**Calculated values of band gaps for crystals of three elements**

We calculated the band gaps of 8 crystals of three elements with r2SCAN+rVV10, using VASP 6.6.1, and collect the results in the table below. All calculations were performed on structures that had previously been relaxed with PBE+D3(BJ). The mean atomic mass listed in the table is not a calculated quantity but follows directly from the chemical formula.

| crystal | structure | mean atomic mass (u) | band gap (eV) |
|---|---|---|---|
| CuScO2 | P4/mmm | 35 | 0.0 |
| ZrMoS4 | Pmma | 53 | 0.0 |
| ReMoS4 | P-6m2 | 68 | 0.0 |
| InSb3Se6 | R3m | 95 | 0.2 |
| ScBN2 | R3 | 21 | 1.0 |
| W3MoSe8 | Pmm2 | 107 | 0.9 |
| WTeSe | P6_3mc | 130 | 0.8 |
| SbOF | Pnma | 52 | 3.6 |

The mean atomic mass and the band gap vary largely independently of one another in the present data. ZrMoS4 and SbOF have nearly the same mean atomic mass (53 u and 52 u) but clearly different values of the band gap (0.0 eV and 3.6 eV).